### The band gaps of crystals of three elements

This table collects 13 crystals of three elements together with their band gaps. The values come from calculations with PBE, run in ABINIT 10.8.3. Keep in mind that the structures were first relaxed with PBEsol, and only then were the values calculated with another method. You do not need a calculation for the mean atomic mass: it comes straight from the formula.

```
crystal	structure	band gap (eV)	mean atomic mass (u)
Na2CO3	C2/m	4.1	18
LiTaO3	R-3c	3.4	47
NbAlO4	P-42_1m	2.7	31
MgZn2S3	R3m	2.4	42
KTaO3	cubic perovskite	2.2	54
Zr3Si3N8	Pm	1.9	34
Ti3Si3N8	Pm	1.6	24
ZrSO	P4/nmm	0.7	46
CaCd2As2	P-3m1	0.3	83
Si3Pb3N8	Pm	0.2	58
In3P2N	P3m1	0.0	70
AlWB3	Cm	0.0	49
ZrHfN2	P-6m2	0.0	74
```

The crystals that contain oxygen, 5 in all, have a mean band gap of 2.6 eV, while the other crystals have a mean of 0.8 eV. There is a tendency here: a larger band gap usually goes along with a lower mean atomic mass.

The trend is not followed by LiTaO3 and Ti3Si3N8. The band gap of LiTaO3 is larger (3.4 eV, against 1.6 eV for Ti3Si3N8), while the mean atomic mass of LiTaO3, at 47 u, is higher than the 24 u of Ti3Si3N8. A further exception shows up when we compare KTaO3 with ZrSO. Even though KTaO3 has the larger band gap of the two (2.2 eV versus 0.7 eV), the mean atomic mass of KTaO3 is higher, with 54 u while ZrSO reaches 46 u.